Sheets that contain selenium: minimum direct gap and electron affinity

Below you'll find minimum direct gap and electron affinity for 12 sheets that contain selenium. These are calculated values. I used GPAW with PBE. Before these runs, the structures were relaxed with a different method, PBE+D3(BJ).

```
crystal	form	minimum direct gap (eV)	electron affinity (eV)
WSe2	single layer	1.7	3.424
MoSe2	3 layers	1.5	4.054
W2Se3S	2 layers	1.5	3.558
BiSbSe2I2	2 layers	1.4	4.633
Sc2CdSe4	parallel, Se over Sc	1.4	4.115
HfSe2	5 layers	1.3	5.126
BiSbSe3	single layer	1.1	4.945
SnSe2	4 layers	0.9	5.060
GeSn2Se6	single layer	0.8	5.342
BiSbTeSe2	2 layers	0.6	4.734
HfPt3Se8	2 layers	0.5	4.706
Hf3TiSe7S	single layer	0.4	5.166
```

For electron affinity, GeSn2Se6 is at the top with 5.342 eV. WSe2 is at the bottom with 3.424 eV. Crystals with a larger minimum direct gap mostly have a smaller electron affinity. It's a tendency, not a rule.

Compare HfSe2 with HfPt3Se8. HfSe2 has a larger minimum direct gap (1.3 eV against 0.5 eV). Its electron affinity, though, is larger: 5.126 eV against 4.706 eV. SnSe2 and BiSbTeSe2 are another exception. SnSe2 has the larger minimum direct gap, 0.9 eV against 0.6 eV. Still, its electron affinity is larger, 5.060 eV against 4.734 eV. The 3 crystals that contain hafnium have a mean electron affinity of 4.999 eV. The others average 4.429 eV.